## Notes on crystals of space group P-3m1 that contain copper: lattice parameter c, band gap and formation energy

Here are 7 crystals of space group P-3m1 that contain copper. For each one we give the lattice parameter c, band gap and formation energy, calculated with HSE06 in the unnamed plane-wave code.

```
crystal,c (Å),band gap (eV),formation energy (eV/atom)
Ga3Cu2,5.04,0.00,-0.061
Cu2Sn3,6.32,0.00,0.118
In3Cu2,5.51,0.00,-0.008
Al3Cu2,5.03,0.00,-0.165
CaCu2Se2,6.80,1.83,-1.038
CaCu2Te2,7.27,1.93,-0.826
CaCu2S2,6.52,2.38,-1.122
```

Crystals with a higher formation energy tend to have a smaller band gap. Compare CaCu2Te2 with CaCu2Se2. The formation energy is −0.826 eV/atom for CaCu2Te2 and −1.038 eV/atom for CaCu2Se2. By the tendency, you would expect the opposite of what we find: the band gap of CaCu2Te2 is larger, 1.93 eV against 1.83 eV.